We calculated the band gap and effective electron mass of 6 crystals that contain scandium with PBEsol, using FLEUR MaX-R8.1, and collected the results in the table. The structures themselves were relaxed with LDA, not with the method used for the values. Mean atomic masses were taken from the formulas, not from the calculations.

| crystal | structure | mean atomic mass (u) | band gap (eV) | electron mass (mₑ) |
|---|---|---|---|---|
| ScAlCu2O4 | P-3m1 | 33 | 2.0 | 0.6 |
| ScGaCu2O4 | P-3m1 | 38 | 1.2 | 0.5 |
| Sc2GaIn2N5 | R3m | 46 | 1.7 | 0.5 |
| ScInN2 | R-3m | 47 | 1.8 | 0.7 |
| YScAl2N4 | Pmmm | 30 | 0.6 | 0.2 |
| ScInN2 | P3m1 | 47 | 1.5 | 0.2 |

There is a clear tendency in the table. Crystals whose effective electron mass is larger usually have a band gap that is larger. One pair that goes against it is ScGaCu2O4 (effective electron mass 0.5 mₑ, band gap 1.2 eV) and ScInN2 (P3m1) (effective electron mass 0.2 mₑ, band gap 1.5 eV). ScGaCu2O4 has the larger effective electron mass, yet its band gap is smaller. Start with the extremes: the band gap is largest for ScAlCu2O4, at 2.0 eV, and smallest for YScAl2N4, at 0.6 eV.

Some of these crystals exist only on paper, and calculations like these do not show which of them can be made.